Using VASP, we computed the net spin moment per atom and volume per atom of 14 crystals that contain mercury at the r2SCAN level. The results are listed in the table.

| crystal | structure | net moment per atom (μB) | volume per atom (Å³) |
|---|---|---|---|
| Mn5HgSe2S4 | P3m1 | 2.083 | 24.144 |
| TmHg | CsCl type | 0.755 | 25.089 |
| TiHg | P4/nmm | 0.257 | 18.838 |
| LiErHg2 | Heusler | 0.745 | 21.855 |
| Mn4Hg2SeS5 | P3m1 | 1.667 | 24.116 |
| LiNdHg2 | Heusler | 1.034 | 24.574 |
| Eu2AlHg | Heusler | 3.488 | 28.096 |
| Cs4Ni3HgF12 | R-3m | 0.300 | 17.004 |
| Cr2HgS4 | spinel | 0.857 | 19.498 |
| Mn4Hg2TeSe5 | P3m1 | 1.666 | 27.952 |
| MnNi2Hg | Heusler | 1.275 | 13.832 |
| PrHg2 | P6/mmm | 0.833 | 25.873 |
| MnHgSi | half-Heusler | 1.578 | 20.273 |
| MnHgTe2 | Cm | 0.000 | 33.408 |

Of all entries, the net spin moment per atom is largest for Eu2AlHg, at 3.488 μB, and smallest for MnHgTe2, at 0.000 μB. The net spin moment per atom does not follow the volume per atom in any clear way across the table. The volume per atom of Eu2AlHg (28.096 Å³) is close to that of Mn4Hg2TeSe5 (27.952 Å³), while the net spin moment per atom of Eu2AlHg (3.488 μB) departs clearly from that of Mn4Hg2TeSe5 (1.666 μB). The 3 crystals that contain selenium have a mean net spin moment per atom of 1.805 μB, compared with 1.011 μB for the remaining crystals.